### Calculated maximum atomic spin moments of crystals of three elements

This table presents the maximum atomic spin moments of 8 crystals of three elements. The values were computed with PBE using the unnamed plane-wave code. All calculations start from geometries that had been relaxed with PBEsol. Unlike the other columns, the mean atomic mass is determined by the formula alone and was not calculated.

| crystal | max. spin moment of an atom (μB) | mean atomic mass (u) |
|---|---|---|
| BaMnSn2 (I4/mmm) | 3.347 | 107.42 |
| Mn2PdIr (C2/m) | 3.076 | 102.13 |
| FeCoTe2 (Imm2) | 1.627 | 92.49 |
| HfCo2Cu (P3m1) | 1.751 | 89.98 |
| MnNi2Pd (Pmmm) | 3.019 | 69.69 |
| NbCo2Cu (P3m1) | 1.698 | 68.58 |
| MnFeNi6 (Fm-3m) | 3.108 | 57.87 |
| MnCoNi2 (Pmmm) | 2.782 | 57.81 |

At the upper end of the range of maximum atomic spin moments stands BaMnSn2 with 3.347 μB, and at the lower end FeCoTe2 with 1.627 μB. The values of the mean atomic mass and the maximum atomic spin moment vary independently of each other in this table, as far as can be seen.